Here we summarize PBEsol calculations in VASP 6.6.1 of the mean nearest-neighbour distance and density for 17 crystals that contain sulfur. The column with the mean atomic mass needs no calculation, since it follows from the formula.

```
crystal             structure  mean nearest-neighbour distance (Å)  mean atomic mass (u)  density (g/cm³)
Sn2Pb3Se2S3              C2/m                                 2.91                   111              7.1
CdPbSeS                 I-4m2                                 2.73                   108              7.4
Ge5Te4S                I4/mmm                                 2.81                    91              6.1
Ag2AuAsS4               P-42m                                 2.34                    77              5.9
SnSeS                    Imma                                 2.62                    77              5.1
Cu6Te2Se3S               P3m1                                 2.38                    75              6.2
BaCaW2S6               P4/mmm                                 2.53                    74              5.9
As3Se2S                 P-3m1                                 2.70                    69              5.7
BaZrS3       cubic perovskite                                 2.69                    65              4.4
La2C2SO                    Cm                                 2.11                    58              4.8
CrWS6                  P4/mmm                                 2.26                    54              3.8
NaInS2                   R-3m                                 2.69                    50              4.0
Cu3AsS4                Pmn2_1                                 2.25                    49              4.6
ZrSO                   P4/nmm                                 2.36                    46              5.7
LiGaSnS4                  I-4                                 2.32                    46              3.4
Ti8SeC2S                 C222                                 2.15                    43              4.6
MnCr2S4                spinel                                 2.35                    41              3.9
```

As a rule, the mean nearest-neighbour distance is larger where the mean atomic mass is higher, with some exceptions. The trend does not hold for Ag2AuAsS4 and NaInS2. With 77 u against 50 u, Ag2AuAsS4 has the higher mean atomic mass, and still its mean nearest-neighbour distance, at 2.34 Å, is smaller than that of NaInS2, at 2.69 Å. Of all the crystals listed, Sn2Pb3Se2S3 has the largest mean nearest-neighbour distance (2.91 Å) and La2C2SO the smallest (2.11 Å).

Calculations of this kind do not show whether all of these crystals can be made. Some of them exist only on paper.